## Table: surface energy, ionisation energy and band gap for films that contain sulfur

Here I collect 9 films that contain sulfur together with their surface energy, ionisation energy and band gap. All values come from my own PBEsol calculations in PySCF 2.15.1.

```
crystal           crystal structure   film  surface energy (J/m²)  ionisation energy (eV)  band gap (eV)
In2TeS(100)                  Pmn2_1  8.4 Å                   0.32                   5.308          0.879
Ge2TeS(11-20)                   R3m  4.0 Å                   0.30                   5.057          0.912
Li2S(111)              antifluorite  9.9 Å                   0.42                   4.709          3.684
GeSnTeS(11-20)                  R3m  4.2 Å                   0.25                   4.779          0.984
Cd2HgSeS2(11-20)               P3m1  8.4 Å                   0.32                   5.632          1.252
CdPbS2(100)                  Pmn2_1  7.7 Å                   0.38                   5.173          1.598
SnPbTeS(11-20)                  R3m  8.6 Å                   0.33                   4.474          0.775
SnSeS(110)                   I4_1md  5.3 Å                   0.36                   5.539          0.703
ZnS(110)                zinc blende  9.5 Å                   0.53                   5.886          2.398
```

The ionisation energy ranges from 4.474 eV for SnPbTeS(11-20) up to 5.886 eV for ZnS(110). Here ionisation energy and surface energy do not follow each other in any obvious way. Splitting the table into the 4 crystals that contain tellurium and the rest, I find mean values of ionisation energy of 4.905 eV and 5.388 eV.